# Computed volume per atom and elastic constant C33 for crystals of space group P6_3/mmc

For 9 crystals of space group P6_3/mmc I have computed the volume per atom and elastic constant C33 with PBEsol, using VASP 6.6.1. The results are collected in the table below.

| crystal | volume per atom (Å³) | C33 (GPa) |
|---|---|---|
| K3Sb | 41.93 | 29.04 |
| NaLiS | 17.38 | 32.58 |
| BaMg2 | 32.36 | 47.96 |
| K3Mo2ClO7 | 18.16 | 83.81 |
| Al | 16.24 | 122.85 |
| MgHfSi | 17.33 | 192.32 |
| ZrAs | 19.92 | 216.64 |
| KTaO2 | 12.41 | 298.92 |
| Nb2Al3Ni | 14.59 | 313.27 |

No crystal in the table exceeds K3Sb in volume per atom (41.93 Å³), and none falls below KTaO2 (12.41 Å³). By and large, elastic constant C33 and volume per atom run against each other in this table. I note an exception in ZrAs and NaLiS. Although ZrAs has a higher elastic constant C33 (216.64 GPa) than NaLiS (32.58 GPa), its volume per atom of 19.92 Å³ is larger than the 17.38 Å³ found for NaLiS.